# Maximum zone-centre phonon frequency without LO shift and lattice parameter c across crystals of space group P-62m that contain selenium

This table covers 7 crystals of space group P-62m that contain selenium. It shows maximum zone-centre phonon frequency without LO shift and lattice parameter c. These were computed with PET-MAD-S 1.6, using UPET 0.3.1.

```
crystal   max. phonon at Γ, no LO shift (cm⁻¹)   c (Å)
Rb5AgSe3                                157.60  5.0368
K5LiSe3                                 389.98  4.8050
Rb5AuSe3                                155.32  5.0945
Rb5CuSe3                                181.81  5.1591
Na5LiSe6                                259.00  5.6615
Rb5NaSe3                                234.50  4.9251
K5AgSe3                                 171.82  4.8060
```

Knowing the maximum zone-centre phonon frequency without LO shift of a crystal here does not help to guess its lattice parameter c.